Computed band gap, density and mean nearest-neighbour distance across crystals of two elements

Using tblite with GFN1-xTB, we obtained the band gap, density and mean nearest-neighbour distance of 6 crystals of two elements, listed below.

```
crystal           band gap (eV)  density (g/cm³)  mean nearest-neighbour distance (Å)
CuCl (rock salt)           1.23             4.91                                2.558
ZrSe2 (P4_2/nmc)           0.45             5.79                                2.642
WS2 (P2_1/c)               0.00             8.04                                2.395
TiO (P-62m)                0.00             5.26                                1.948
WS2 (CdI2 type)            0.00             8.44                                2.436
GeC (WC type)              0.00             6.20                                2.254
```

Among these crystals, ZrSe2 has the largest mean nearest-neighbour distance (2.642 Å) and TiO the smallest (1.948 Å). Crystals with a larger band gap tend to have a larger mean nearest-neighbour distance as well. Compare CuCl and ZrSe2: the band gap is larger for CuCl (1.23 eV against 0.45 eV), while the mean nearest-neighbour distance of CuCl is smaller (2.558 Å against 2.642 Å).